Maximum atomic spin moment and density of crystals that contain selenium

The following table contains calculated values of maximum atomic spin moment and density for 8 crystals that contain selenium. The calculations were carried out in VASP with r2SCAN+D3(BJ). The mean atomic mass in the table is not a result of the calculations. It follows directly from the formula.

| crystal | structure | mean atomic mass (u) | max. spin moment of an atom (μB) | density (g/cm³) |
|---|---|---|---|---|
| Nd2SeO2 | P-3m1 | 80 | 2.68 | 6.971 |
| VPt2Te3Se3 | P3m1 | 118 | 1.95 | 8.550 |
| VSn3Se8 | P-3m1 | 87 | 1.53 | 5.851 |
| VSnSe4 | P2/m | 81 | 1.47 | 5.766 |
| V3SnSe8 | P-3m1 | 75 | 1.44 | 5.716 |
| VSnSe2S2 | P3m1 | 65 | 1.39 | 4.932 |
| VSe2 | R3m | 70 | 1.27 | 5.693 |
| CuSe2O5 | C2/c | 38 | 0.65 | 4.621 |

For Nd2SeO2, the maximum atomic spin moment is largest in the table, at 2.68 μB. For CuSe2O5, it is smallest, at 0.65 μB. In general, the density tends to be higher where the maximum atomic spin moment is larger. This is a tendency, not a strict rule. The trend does not hold everywhere. Compared with VPt2Te3Se3, Nd2SeO2 has a larger maximum atomic spin moment (2.68 μB against 1.95 μB), but its density is lower (6.971 g/cm³ against 8.550 g/cm³).